The following table collects the minimum direct gap, lattice parameter c and Young's modulus for 7 crystals of the CdI2 type. Every entry comes from a calculation with rev-vdW-DF2 in VASP 6.6.1.

| crystal | minimum direct gap (eV) | c (Å) | Young's modulus (GPa) |
|---|---|---|---|
| PtS2 | 0.662 | 4.882 | 94.73 |
| ZrSe2 | 1.000 | 6.140 | 58.48 |
| SiSe2 | 1.065 | 6.110 | 65.28 |
| HfS2 | 1.797 | 5.827 | 66.67 |
| SnBr2 | 1.903 | 6.304 | 19.39 |
| MgI2 | 3.556 | 6.851 | 26.20 |
| MgCl2 | 5.388 | 5.804 | 33.15 |

Comparing the columns, crystals with a higher Young's modulus mostly have a smaller lattice parameter c. Compare SiSe2 and MgCl2. SiSe2 has the higher Young's modulus, 65.28 GPa against 33.15 GPa. But its lattice parameter c, 6.110 Å, is larger than the 5.804 Å of MgCl2. Reading down the Young's modulus column, PtS2 has the highest value at 94.73 GPa, and SnBr2 has the lowest at 19.39 GPa.